Calculations with LAK in VASP supplied the formation energy and density shown here for 13 crystals of space group I4mm. The mean atomic mass needs no calculation beyond the formula itself.

```
crystal    mean atomic mass (u)  formation energy (eV/atom)  density (g/cm³)
TiCu2AgW                  93.33                       0.325            10.14
TiTaCu2Ag                 92.76                       0.179             9.69
MnAlMo                    59.29                       0.087             7.13
CrAlMo                    58.31                       0.054             6.72
AlWMo                    102.26                      -0.094            10.70
VAlMo                     57.96                      -0.271             6.36
SrPtSn3                  127.77                      -0.530             7.72
SrPtSi3                   73.39                      -0.581             6.56
Ti3NbMoN5                 40.25                      -1.334             6.55
ZrTi3NbN5                 39.78                      -1.639             6.20
ZrSnPb2O6                 72.03                      -2.281             8.22
ZrTiPb2O6                 64.95                      -2.740             7.66
ZrHfPb2O6                 78.01                      -2.879             8.75
```

Density and mean atomic mass tend to rise together here: where the density is higher, the mean atomic mass is usually higher too. Consider TiTaCu2Ag and SrPtSn3. Although the density of TiTaCu2Ag is higher (9.69 g/cm³ against 7.72 g/cm³), its mean atomic mass is lower: 92.76 u against 127.77 u. Despite heavier atoms, SrPtSn3 is less dense than TiTaCu2Ag. Its volume per atom is 27.5 Å³, against 15.9 Å³. Since density is mean atomic mass divided by volume per atom, this accounts for the difference. Close in density, at 7.72 g/cm³ and 7.66 g/cm³, the crystals SrPtSn3 and ZrTiPb2O6 still differ markedly in mean atomic mass, with 127.77 u and 64.95 u.